### Formation energy, Young's modulus, bulk modulus and longitudinal speed of sound of crystals that contain lithium

This section reports calculated values of the formation energy, Young's modulus, bulk modulus and longitudinal speed of sound for 9 crystals that contain lithium. All calculations were carried out in UPET 0.3.1 at the PET-OMat-S level.

| crystal | formation energy (eV/atom) | Young's modulus (GPa) | bulk modulus (GPa) | longitudinal speed of sound (km/s) |
|---|---|---|---|---|
| CsLiAu2S2 (C2/m) | -0.79 | 12.3 | 9.7 | 1.78 |
| LiYTe2 (R3m) | -1.06 | 11.6 | 19.0 | 2.51 |
| KLiMnS2 (I-4m2) | -1.06 | 28.2 | 27.7 | 4.10 |
| CaLiAlAs2 (Pmmm) | -0.29 | 33.0 | 35.3 | 4.33 |
| LiH (rock salt) | -0.44 | 89.1 | 38.1 | 10.52 |
| Li2Y2MgSn (P-6m2) | -0.28 | 56.1 | 39.8 | 4.27 |
| Li2AlGa2Sn (Cm) | -0.19 | 46.9 | 42.8 | 3.99 |
| LiCe2ZnIn2 (P-6m2) | -0.30 | 72.5 | 48.1 | 3.57 |
| LiAgPtH2 (C2/c) | -0.21 | 73.0 | 67.5 | 3.37 |

In general, the bulk modulus is higher where the formation energy is higher. The trend does not hold for all pairs. The formation energy of Li2Y2MgSn is higher than that of LiCe2ZnIn2 (-0.28 eV/atom against -0.30 eV/atom), but its bulk modulus is lower (39.8 GPa against 48.1 GPa).